Distance to the site's neighbours and change in volume per atom of point defects in crystals that contain carbon, calculated

Scope: 12 point defects in crystals that contain carbon. Quantities: distance to the site's neighbours and change in volume per atom. All were calculated with PET-MAD-S 1.6 in UPET 0.3.1.

\begin{tabular}{lrrrr}
\hline
crystal & crystal structure & defect & mean distance to neighbours (Å) & change in volume (\%) \\
\hline
SiC & R-3m & 12.5\% Ga & 1.9947 & 2.5 \\
Ti2CN & P4/mmm & Ge-doped, cell of 32 atoms & 2.3319 & 3.8 \\
Mo3P2C & R32 & 16.7\% Ta & 2.4167 & 1.5 \\
Hf3TiC4 & Pm-3m & B-doped, cell of 32 atoms & 2.3354 & 0.7 \\
HfNbAlC & P-3m1 & Ga-doped, cell of 32 atoms & 3.0479 & -0.1 \\
WMo6C7 & P-6m2 & 16.7\% V & 2.1619 & -1.5 \\
Nb2WCN2 & P3m1 & O-doped, cell of 24 atoms & 2.2557 & 0.0 \\
Si2Ge3Sn2C & Pmm2 & 25\% Ga & 2.1427 & -3.3 \\
TaC & rock salt & Bi-doped, cell of 54 atoms & 2.3740 & 1.9 \\
Si3Ge2SnC2 & Pm & 25\% P & 2.3832 & 7.0 \\
Zr2Hf2CN3 & R-3m & 16.7\% O & 2.3731 & 0.1 \\
NbVCN & R3m & 14.3\% Sb & 2.2027 & 3.3 \\
\hline
\end{tabular}

The change in volume per atom does not follow the distance to the site's neighbours in any clear way in this set. The distance to the site's neighbours of Bi-doped TaC is 2.3740 Å, close to the 2.3832 Å of Si3Ge2SnC2 with 25% P. The change in volume per atom is not close: 1.9 % for Bi-doped TaC, 7.0 % for Si3Ge2SnC2 with 25% P. The distance to the site's neighbours ranges from 1.9947 Å for SiC with 12.5% Ga to 3.0479 Å for Ga-doped HfNbAlC. For crystals that contain hafnium (3 of them), the average distance to the site's neighbours is 2.5855 Å. For the others it is 2.2515 Å.